Calculated layer spacing and ionisation energy for sheets that contain selenium

For 10 sheets that contain selenium, the table gives the layer spacing and ionisation energy as calculated with LDA in SIESTA.

| crystal | form | layer spacing (Å) | ionisation energy (eV) |
|---|---|---|---|
| PbSe | 2 layers | 5.845 | 4.568 |
| As2Se3 | 3 layers | 9.019 | 5.367 |
| PtSeS | 3 layers | 4.815 | 5.116 |
| MoSe2 | parallel, Se over Se | 7.075 | 5.701 |
| GeSnSe4 | 3 layers | 5.779 | 5.866 |
| In4Te2SeS | 2 layers | 8.437 | 5.475 |
| W2Se3S | 2 layers | 6.399 | 5.648 |
| GaSe | 3 layers | 7.948 | 5.480 |
| PtSe2 | parallel, Se over Pt | 5.555 | 5.451 |
| PtSnSe2S2 | 3 layers | 5.368 | 5.645 |

Across the table, the layer spacing and the ionisation energy vary without a clear pattern between them. We find the highest ionisation energy for GeSnSe4, at 5.866 eV, and the lowest ionisation energy for PbSe, at 4.568 eV.